Calculated Fermi velocities for crystals that contain lithium

The following table gives the Fermi velocities for 8 crystals that contain lithium. These values come from WC calculations carried out in FLEUR. All structures used here were relaxed beforehand with PBE. Unlike the other columns, the mean atomic mass is derived from the formula rather than calculated.

| crystal | mean Fermi velocity (×10⁵ m/s) | mean atomic mass (u) |
|---|---|---|
| LiAl (Fd-3m) | 5.539 | 16.96 |
| LiMgAl (half-Heusler) | 8.923 | 19.41 |
| LiNiO2 (P4/mmm) | 3.399 | 24.41 |
| LiMgCd (half-Heusler) | 9.082 | 47.88 |
| LiMgSb (half-Heusler) | 5.794 | 51.00 |
| Li2LaGa (Heusler) | 3.555 | 55.63 |
| Li2LaSn (Heusler) | 6.160 | 67.88 |
| LiTlRu2 (I4/mmm) | 3.680 | 103.36 |

The Fermi velocity is highest for LiMgCd (9.082 ×10⁵ m/s) and lowest for LiNiO2 (3.399 ×10⁵ m/s). Across these crystals, the mean atomic mass does not follow the Fermi velocity in any clear way. The 3 crystals that contain magnesium have a mean Fermi velocity of 7.933 ×10⁵ m/s, compared with 4.467 ×10⁵ m/s for the others.